### Calculated densities of states near the Fermi level for crystals of the WC type

What follows are calculated densities of states near the Fermi level for 6 crystals of the WC type. I did the calculations in GPAW 26.7.0 at the LDA+SOC level. The atomic positions and cells were taken from a prior PBE relaxation. The mean atomic mass is not something I calculated. It follows directly from the formula.

```
crystal  DOS within 0.2 eV of the Fermi level (states/eV per atom)  mean atomic mass (u)
WN                                                             0.5                  98.9
MoP                                                            0.4                  63.5
MoN                                                            0.6                  55.0
TaN                                                            0.0                  97.5
NbN                                                            0.1                  53.5
InAg                                                           0.3                 111.3
```

I get the highest density of states near the Fermi level for MoN (0.6 states/eV per atom) and the lowest density of states near the Fermi level for TaN (0.0 states/eV per atom). Mean atomic mass and density of states near the Fermi level don't seem to be connected here in any obvious way.